In the following table you will find 7 films with (010) faces together with their density of states near the Fermi level, net spin moment per atom, surface energy and work function. All of these numbers were calculated with PBEsol in VASP.

| crystal | crystal structure | film | DOS within 0.2 eV of the Fermi level (states/eV per atom) | net moment per atom (μB) | surface energy (J/m²) | work function (eV) |
|---|---|---|---|---|---|---|
| Fe3Co(010) | Immm | 4.0 Å | 1.0 | 2.45 | 2.717 | 4.8 |
| Fe3CoNiPd(010) | Amm2 | 5.5 Å | 1.1 | 1.92 | 2.506 | 4.8 |
| Co2CuAg(010) | Cm | 3.9 Å | 1.1 | 0.90 | 1.892 | 4.5 |
| CoPt2Rh(010) | C2/m | 8.1 Å | 1.7 | 0.76 | 2.437 | 5.0 |
| MnW(010) | Cmmm | 8.6 Å | 1.0 | 0.69 | 3.159 | 4.9 |
| NbVO4(010) | P2_1/c | 7.1 Å | 0.6 | 0.27 | 1.064 | 5.2 |
| ZrVSe4(010) | Pc | 12.6 Å | 0.4 | 0.17 | 0.951 | 5.2 |

The 4 crystals that contain cobalt have a mean work function of 4.8 eV, the others one of 5.1 eV. Crystals with a larger net spin moment per atom mostly have a smaller work function. Fe3Co(010) and Co2CuAg(010) go against this: with 2.45 μB against 0.90 μB, Fe3Co(010) has the larger net spin moment per atom, while its work function (4.8 eV) is larger than that of Co2CuAg(010) (4.5 eV).